Below are volume per atom, density and band gap for 12 crystals with the zinc-blende structure. These are calculated values, obtained with r2SCAN in VASP 6.6.1.

| crystal | volume per atom (Å³) | density (g/cm³) | band gap (eV) |
|---|---|---|---|
| KI | 62.4 | 2.210 | 4.47 |
| CsBr | 68.5 | 2.579 | 4.55 |
| CaO | 17.9 | 2.603 | 3.71 |
| KBr | 50.2 | 1.969 | 4.84 |
| SbP | 31.3 | 4.051 | 0.00 |
| SrO | 21.9 | 3.923 | 2.88 |
| HgTe | 35.6 | 7.658 | 0.00 |
| NaCl | 29.2 | 1.659 | 5.57 |
| RbBr | 57.9 | 2.370 | 4.65 |
| CdS | 25.5 | 4.706 | 1.54 |
| KCl | 43.1 | 1.435 | 5.35 |
| HfB | 17.9 | 8.805 | 0.00 |

Down the group, with only one element changed, the band gap falls steadily: KBr 4.84 eV, RbBr 4.65 eV, CsBr 4.55 eV. Where the band gap is larger, the density is mostly lower. Compare CsBr with KI. The band gap is 4.55 eV for CsBr and 4.47 eV for KI. The density is 2.579 g/cm³ for CsBr and 2.210 g/cm³ for KI, so CsBr has the higher density despite its larger band gap. Averaged over the 3 crystals that contain potassium, the band gap is 4.89 eV. Over the remaining crystals it is 2.54 eV.